## Results of a calculation of formation energy and mean nearest-neighbour distance for crystals of space group Pmma

For this numerical experiment the formation energy and mean nearest-neighbour distance of 7 crystals of space group Pmma were calculated with SevenNet-0, using SevenNet, and the results are collected in the following table.

| crystal | formation energy (eV/atom) | mean nearest-neighbour distance (Å) |
|---|---|---|
| Li2MgAg | -0.1460 | 2.81 |
| CoW | -0.0322 | 2.60 |
| TiTaSi4 | -0.5133 | 2.52 |
| LaZrNO2 | -2.6244 | 2.16 |
| LaHfNO2 | -2.7864 | 2.16 |
| LaTiNO2 | -2.7166 | 2.09 |
| SiGeO4 | -2.1800 | 1.65 |

The calculated mean nearest-neighbour distance reaches its largest value for Li2MgAg, namely 2.81 Å, and its smallest for SiGeO4, namely 1.65 Å. A general tendency emerges from the data, in that a larger mean nearest-neighbour distance is usually found in crystals with a higher formation energy. An exception to the trend appears when SiGeO4 is compared with LaHfNO2. The formation energy of SiGeO4, -2.1800 eV/atom, is higher than that of LaHfNO2, -2.7864 eV/atom, and still its mean nearest-neighbour distance is smaller, 1.65 Å against 2.16 Å.